Comparison of crystals that contain fluorine by effective electron mass and minimum direct gap

We calculate effective electron mass and minimum direct gap for 16 crystals that contain fluorine with PBEsol, using FLEUR, and list them below. The geometries are those relaxed beforehand with r2SCAN. Unlike the other values, the mean atomic mass follows directly from the formula.

| crystal | structure | electron mass (mₑ) | minimum direct gap (eV) | mean atomic mass (u) |
|---|---|---|---|---|
| CsPbIF2 | P4/mmm | 0.2 | 2.0 | 101.0 |
| PbClF | P4/nmm | 0.4 | 3.3 | 87.2 |
| BaYSe2F | P4/mmm | 0.3 | 1.7 | 80.6 |
| CsHgF3 | cubic perovskite | 0.3 | 2.6 | 78.1 |
| CsF | rock salt | 0.4 | 5.7 | 76.0 |
| ZnTlF3 | cubic perovskite | 0.5 | 3.9 | 65.4 |
| Tl2SiF6 | Fm-3m | 0.5 | 4.8 | 61.2 |
| HfZnF6 | R-3 | 0.6 | 6.6 | 44.7 |
| InF3 | R-3c | 0.5 | 4.2 | 43.0 |
| Rb2SiF6 | Fm-3m | 0.5 | 7.3 | 34.8 |
| Ca2PF | P-3m1 | 0.2 | 0.4 | 32.5 |
| Ca2NF | P-3m1 | 0.4 | 1.6 | 28.3 |
| LiZnF3 | Pnma | 0.5 | 4.1 | 25.9 |
| K2SiF6 | Fm-3m | 0.6 | 7.6 | 24.5 |
| CaSiF6 | Fm-3m | 0.6 | 7.5 | 22.8 |
| AlF3 | ReO3 type | 0.6 | 8.5 | 21.0 |

A larger minimum direct gap mostly goes with a larger effective electron mass. Exceptions exist, among them CsF and ZnTlF3. The minimum direct gap of CsF is larger (5.7 eV versus 3.9 eV), while its effective electron mass is smaller (0.4 mₑ versus 0.5 mₑ). Of all entries, Ca2PF shows the smallest minimum direct gap, 0.4 eV, and AlF3 the largest minimum direct gap, 8.5 eV. The 4 crystals that contain silicon have a mean minimum direct gap of 6.8 eV, the rest 3.7 eV.